For 10 crystals of two elements, the table gives the elastic constant C13 and elastic constant C11 as calculated with PBEsol. The calculations were run in VASP 6.6.1.

| crystal | C13 (GPa) | C11 (GPa) |
|---|---|---|
| Sb4C3 (R-3m) | 19.9 | 173.73 |
| AgIr3 (P4/mmm) | 194.4 | 556.57 |
| ZnO (P4_2/mnm) | 122.6 | 150.62 |
| La2Bi (I4/mmm) | 34.7 | 81.93 |
| NbTe4 (P4/mcc) | 14.7 | 87.30 |
| In2Co (I4/mcm) | 13.4 | 136.50 |
| GeSe2 (I-42d) | 20.9 | 34.85 |
| Al2S3 (R-3c) | 58.0 | 183.21 |
| TiCu2 (P6/mmm) | 82.3 | 275.69 |
| HfPd2 (I4/mmm) | 135.8 | 206.09 |

As a rule, a higher elastic constant C13 goes with a higher elastic constant C11 in this table, with some exceptions. Compare GeSe2 and In2Co: the elastic constant C13 is higher for GeSe2 (20.9 GPa, against 13.4 GPa), but the elastic constant C11 is lower (34.85 GPa, against 136.50 GPa).